### Formation energy and band gap of crystals of space group I4_1/a

This table covers 8 crystals of space group I4_1/a. Its columns give the formation energy and band gap, computed with r2SCAN using VASP.

```
crystal	formation energy (eV/atom)	band gap (eV)
CaZnF4	-3.4153	6.02
ThGeO4	-3.0633	4.85
ZrHfO4	-3.8270	4.84
CaWO4	-2.8742	4.49
NaReO4	-1.9160	3.85
CaWS4	-1.0744	1.16
CaWSe4	-0.8271	0.66
AuSn4	0.0727	0.00
```

AuSn4 has the highest formation energy here, 0.0727 eV/atom. ZrHfO4 has the lowest, -3.8270 eV/atom. The band gap and the formation energy tend to go opposite ways. A larger band gap usually comes with a lower formation energy. There can be exceptions. Compare CaZnF4 with ZrHfO4. The band gap is 6.02 eV for CaZnF4 and 4.84 eV for ZrHfO4. The formation energy is -3.4153 eV/atom for CaZnF4 and -3.8270 eV/atom for ZrHfO4. So here the trend breaks, since the formation energy of CaZnF4 is higher. Group the crystals. The 4 that contain oxygen have a mean formation energy of -2.9201 eV/atom. The remaining ones have a mean of -1.3110 eV/atom.